# Shear modulus and elastic constant C12 in crystals that contain zirconium, calculated values

We tabulate the shear modulus and elastic constant C12 for 16 crystals that contain zirconium. Every entry was calculated. The method is SevenNet-0, and the program is SevenNet.

| crystal | structure | shear modulus (GPa) | C12 (GPa) |
|---|---|---|---|
| ZrCoAs | half-Heusler | 37.51 | 112.73 |
| ZrCo2Si6 | I4/mmm | 46.11 | 120.52 |
| ZrCoP | half-Heusler | 43.09 | 119.65 |
| ZrAl8Co4 | I4/mmm | 47.42 | 104.76 |
| K2ZrZnSe4 | F-43m | 3.09 | 68.60 |
| ZrTiMn2O6 | R3 | 42.93 | 126.00 |
| Mg2ZrTiO6 | P4/mmm | 58.95 | 174.91 |
| Zr2Hf2C | P4/mmm | 37.93 | 84.62 |
| Zr4HfSe10 | I4/m | 20.09 | 81.75 |
| ZrHfN2 | P-3m1 | 106.29 | 193.04 |
| ZrGe | rock salt | 29.54 | 52.64 |
| CaZr4O8 | R-3m | 28.30 | 60.92 |
| Zr2HfMoO8 | P-4m2 | 48.72 | 216.90 |
| ZrP | rock salt | 58.54 | 65.97 |
| Zr4CrC2N3 | I4/mmm | 110.02 | 173.22 |
| ZrNbN2 | P4/nmm | 72.48 | 278.54 |

The elastic constant C12 mostly grows with the shear modulus. A few crystals may break this pattern. Compare ZrP with ZrCoAs. The shear modulus is higher for ZrP, at 58.54 GPa against 37.51 GPa. The elastic constant C12 of ZrP, 65.97 GPa, is nevertheless lower than that of ZrCoAs, 112.73 GPa. Split the table by whether the crystals contain nitrogen. The 3 that do have a mean shear modulus of 96.26 GPa. The rest have 38.63 GPa.